# Calculated maximum atomic spin moment and gap between filled and empty levels of aluminium-doped crystals that contain oxygen

The maximum atomic spin moment and gap between filled and empty levels shown here for 6 aluminium-doped crystals that contain oxygen come from PBE calculations run in GPAW 26.7.0. For the structures, we relied on a prior relaxation with PBEsol.

```
crystal,crystal structure,defect,max. spin moment of an atom (μB),gap between filled and empty levels (eV)
HfSiO4,F-43m,"Al-doped, cell of 24 atoms",0.08,0.00
TiSiO4,P2,"Al-doped, cell of 36 atoms",0.09,0.00
SiGeO4,C222_1,"Al-doped, cell of 24 atoms",0.10,0.05
Zr2SiGeO8,P-4m2,"Al-doped, cell of 24 atoms",0.11,0.00
SiGe2SnO8,C2,"Al-doped, cell of 24 atoms",0.17,0.13
Fe2S3O12,R-3,"Al-doped, cell of 34 atoms",4.04,1.06
```

On the whole, a larger gap between filled and empty levels goes along with a larger maximum atomic spin moment in this table. Compare Al-doped SiGeO4 with Al-doped Zr2SiGeO8. Although the gap between filled and empty levels of Al-doped SiGeO4 is larger (0.05 eV against 0.00 eV), its maximum atomic spin moment is smaller, at 0.10 μB against 0.11 μB.